For 10 crystals of space group P6_3/mmc that contain platinum, the density of states near the Fermi level, volume per atom and formation energy were computed at the PBEsol level with VASP 6.6.1. The values are given in the table.

```
crystal,DOS within 0.2 eV of the Fermi level (states/eV per atom),volume per atom (Å³),formation energy (eV/atom)
Pt2Sn3,0.334,21.355,-0.536
Mg2PtPb,0.198,20.378,-0.386
Mg2CdPt,0.470,19.229,-0.438
LiMg2Pt,0.396,17.474,-0.481
Mg2PtSi,0.239,16.737,-0.645
Au2Pt,0.504,16.594,0.147
TiAlPt,0.698,14.995,-0.932
Pt2Si,0.410,14.588,-0.485
CoPtSi,0.582,12.211,-0.497
Mn3Pt,0.563,11.488,-0.238
```

Among these crystals, the density of states near the Fermi level was highest for TiAlPt, with 0.698 states/eV per atom, and lowest for Mg2PtPb, with 0.198 states/eV per atom. Crystals with a higher density of states near the Fermi level mostly showed a smaller volume per atom. Against this tendency, the density of states near the Fermi level of Mg2CdPt (0.470 states/eV per atom) exceeded that of Mg2PtSi (0.239 states/eV per atom), while the volume per atom of Mg2CdPt, at 19.229 Å³, was larger than that of Mg2PtSi, at 16.737 Å³.